The 7 crystals of space group P-3m1 that contain selenium in the table are listed with their density and mean nearest-neighbour distance. These were obtained from calculations with MACE-MPA-0+D3(BJ) in MACE 0.3.16. The column of mean atomic mass is derived from the formula and is not a result of the calculations.

| crystal | density (g/cm³) | mean nearest-neighbour distance (Å) | mean atomic mass (u) |
|---|---|---|---|
| RbNaSeO4 | 3.655 | 1.9375 | 35.92 |
| Cd3SeS2 | 6.362 | 2.7423 | 80.05 |
| TiSn3Se8 | 5.784 | 2.6770 | 86.31 |
| GeSn4Se10 | 5.932 | 2.6940 | 89.15 |
| Zr3HfSe8 | 6.147 | 2.6764 | 90.33 |
| MoTeSe | 7.452 | 2.6037 | 100.84 |
| Bi4Sb2Se3 | 8.184 | 2.9726 | 146.26 |

A higher density generally goes with a higher mean atomic mass. An exception: Cd3SeS2, with a higher density than GeSn4Se10 (6.362 g/cm³ against 5.932 g/cm³), has a mean atomic mass of 80.05 u, which is lower than the 89.15 u of GeSn4Se10.

Although the atoms of GeSn4Se10 are heavier on average than those of Cd3SeS2, the density of GeSn4Se10 is lower. This follows from the volume per atom, which is 24.96 Å³ for GeSn4Se10 and 20.90 Å³ for Cd3SeS2. Since density is mean atomic mass over volume per atom, the larger volume accounts for the difference. In the table, Bi4Sb2Se3 has the highest density, at 8.184 g/cm³, and RbNaSeO4 has the lowest density, at 3.655 g/cm³.